Below are the electron affinity, ionisation energy and mean nearest-neighbour distance of 7 films that contain indium, all calculated in VASP at the PBEsol level.

| crystal | crystal structure | film | electron affinity (eV) | ionisation energy (eV) | mean nearest-neighbour distance (Å) |
|---|---|---|---|---|---|
| AlIn2As3(100) | I-4m2 | 10.5 Å | 4.28 | 5.0 | 2.5400 |
| Hf2In2O7(010) | C2/m | 4.5 Å | 4.08 | 6.6 | 1.9790 |
| In2O3(010) | Pbcn | 5.5 Å | 5.67 | 6.3 | 2.0855 |
| AlIn2Sb2As(11-20) | P3m1 | 6.6 Å | 4.63 | 4.9 | 2.6547 |
| InCuO2(11-20) | P3m1 | 3.4 Å | 4.24 | 5.1 | 1.9464 |
| Al2GaIn2As5(11-20) | R3m | 6.2 Å | 4.84 | 5.1 | 2.4998 |
| NaInTe2(101) | I4/mcm | 5.4 Å | 3.08 | 4.3 | 2.8918 |

The mean nearest-neighbour distance is largest for NaInTe2(101), at 2.8918 Å, and smallest for InCuO2(11-20), at 1.9464 Å. In most pairs of crystals, the one with the larger mean nearest-neighbour distance has the lower ionisation energy. Compare In2O3(010) and InCuO2(11-20): the mean nearest-neighbour distance is 2.0855 Å against 1.9464 Å, so larger for In2O3(010), but the ionisation energy of In2O3(010), 6.3 eV, is higher than the 5.1 eV of InCuO2(11-20).